## Results for crystals that contain lutetium: volume per atom, formation energy and density

The table below lists volume per atom, formation energy and density for 16 crystals that contain lutetium, all calculated with PBEsol in VASP.

```
crystal	structure	volume per atom (Å³)	formation energy (eV/atom)	density (g/cm³)
LuMn2Sb2	P-3m1	22.14	-0.16	7.927
CaLuScTe2Se2	P2/m	28.24	-1.58	5.654
LuMg2B6	Cmmm	10.02	-0.35	5.312
LuNi4As2	P4_2/mnm	13.34	-0.67	9.955
LuTaGe2O6	Fm-3m	13.44	-2.06	7.376
LuPO4	P6_422	13.63	-3.04	5.483
LuZr2B6	R-3m	10.32	-0.98	7.551
Rb2LuTlCl6	P4/mmm	34.65	-1.78	3.657
Lu2AlGaB8	Amm2	9.80	-0.41	7.524
Ba2LuAg3O6	P4/mmm	16.52	-1.67	7.279
LaLuS3	C2/m	23.68	-2.02	5.750
NdLu2YO6	R32	13.71	-3.55	8.225
LuTaGe2O6	P4/mmm	13.57	-1.94	7.306
LuY2Cd3	P-3m1	24.61	-0.35	7.760
LaLuO3	Imma	14.54	-3.55	8.265
La2LuScO6	Pm	15.97	-3.57	6.172
```

The formation energy is highest for LuMn2Sb2, at -0.16 eV/atom, and lowest for La2LuScO6, at -3.57 eV/atom. We could not find any clear link between volume per atom and formation energy in these results. The volume per atom hardly differs between LuNi4As2 (13.34 Å³) and LuTaGe2O6 (Fm-3m) (13.44 Å³), while the formation energy clearly does (-0.67 eV/atom and -2.06 eV/atom).